Density of states near the Fermi level, maximum atomic spin moment and work function for a set of films with (110) faces

The table below lists the density of states near the Fermi level, maximum atomic spin moment and work function of 6 films with (110) faces. I calculated all values with RPBE in VASP 6.6.1. The crystal structures come from an earlier relaxation with PBEsol.

```
crystal	crystal structure	film	DOS within 0.2 eV of the Fermi level (states/eV per atom)	max. spin moment of an atom (μB)	work function (eV)
CoNiPd2(110)	Pmm2	4.3 Å	1.191	2.013	4.825
Fe(110)	bcc	7.9 Å	1.173	2.525	4.650
FeNi(110)	P4/mmm	3.5 Å	0.967	2.863	4.453
CoCu2(110)	I4/mmm	8.7 Å	0.802	1.785	4.365
InFeCo2(110)	Heusler	8.3 Å	0.850	2.810	4.339
CoCu3(110)	P4/mmm	7.0 Å	0.655	1.799	4.320
```

The work function ranges from 4.320 eV for CoCu3(110) up to 4.825 eV for CoNiPd2(110). As a rule, where the work function is larger, the density of states near the Fermi level is higher too. Not every pair fits. The density of states near the Fermi level of CoCu2(110) is lower than that of InFeCo2(110) (0.802 states/eV per atom against 0.850 states/eV per atom), although the work function of CoCu2(110) is larger (4.365 eV against 4.339 eV).